We ran rSCAN calculations in GPAW for 17 crystals that contain niobium. The table shows the resulting densities of states near the Fermi level. Structure relaxation was done separately, with r2SCAN. Mean atomic masses were not calculated. They were taken from the formulas.

```
crystal     structure  mean atomic mass (u)  DOS within 0.2 eV of the Fermi level (states/eV per atom)
NbAlRu2        P4/mmm                  80.5                                                      0.306
TiTaNbAl5      P4/mmm                  57.1                                                      0.309
NbSi2          P6_422                  49.7                                                      0.353
NbAl6W           Cmmm                  54.8                                                      0.353
TaNbWMoN4        Pmm2                  76.2                                                      0.385
NbMoSi2Ge2       F222                  65.0                                                      0.426
TiNbCu6          Pmm2                  65.3                                                      0.484
HfNbW2Mo4      P4/mmm                 127.9                                                      0.565
Hf3Nb3C4         P3m1                  86.2                                                      0.594
NbAlRhRu         P4mm                  81.0                                                      0.612
Nb3AlCu2       P4/mmm                  72.1                                                      0.617
NbW            P4/nmm                 138.4                                                      0.642
NbPt             R-3m                 144.0                                                      0.745
NbRh           P4/mmm                  97.9                                                      0.798
NbPt             Pmma                 144.0                                                      0.808
NbCu             R-3m                  78.2                                                      0.835
HfNbRu2Mo4     P4/mmm                 107.2                                                      1.029
```

Of all entries, HfNbRu2Mo4 has the highest density of states near the Fermi level, 1.029 states/eV per atom. NbAlRu2 has the lowest one, 0.306 states/eV per atom. A higher density of states near the Fermi level mostly goes with a higher mean atomic mass here. The tendency does not hold for NbCu compared with HfNbW2Mo4. NbCu has the higher density of states near the Fermi level, 0.835 states/eV per atom against 0.565 states/eV per atom. Its mean atomic mass of 78.2 u is still lower than the 127.9 u of HfNbW2Mo4. NbRh has a density of states near the Fermi level of 0.798 states/eV per atom and NbPt (Pmma) one of 0.808 states/eV per atom. Their mean atomic mass values, 97.9 u and 144.0 u, lie well apart. Averaged over the 5 crystals that contain aluminium, the density of states near the Fermi level is 0.439 states/eV per atom. For the rest it is 0.639 states/eV per atom.